**Maximum atomic spin moment, volume per atom and formation energy across crystals of space group I4/mmm**

The table lists maximum atomic spin moment, volume per atom and formation energy for 10 crystals of space group I4/mmm. All values were calculated with PBE+U in VASP.

| crystal | max. spin moment of an atom (μB) | volume per atom (Å³) | formation energy (eV/atom) |
|---|---|---|---|
| CsK2Mn2F7 | 4.7 | 17.25 | -3.01 |
| CsK2MnF6 | 3.8 | 21.14 | -2.89 |
| Rb2KMnF6 | 3.8 | 18.48 | -2.99 |
| Sr4Ti2MnO10 | 3.2 | 12.80 | -3.20 |
| Ca4Mn3O10 | 2.9 | 11.31 | -2.57 |
| Ba4Cr3MoO12 | 2.9 | 13.08 | -2.66 |
| CoNi6O8 | 1.8 | 9.65 | -1.21 |
| BaLa2Ni2O7 | 1.5 | 13.22 | -2.58 |
| Ca5VNi2O10 | 1.2 | 12.42 | -2.40 |
| Na2Ca2V3O10 | 0.4 | 11.62 | -2.62 |

Crystals with a higher formation energy tend to have a smaller maximum atomic spin moment. CoNi6O8 breaks the tendency. With -1.21 eV/atom, its formation energy is higher than the -2.62 eV/atom of Na2Ca2V3O10. Its maximum atomic spin moment of 1.8 μB is larger than the 0.4 μB of Na2Ca2V3O10.

The maximum atomic spin moment ranges from 0.4 μB for Na2Ca2V3O10 to 4.7 μB for CsK2Mn2F7. Ba4Cr3MoO12 and Na2Ca2V3O10 have nearly the same formation energy, -2.66 eV/atom and -2.62 eV/atom. Their maximum atomic spin moment differs clearly, 2.9 μB against 0.4 μB.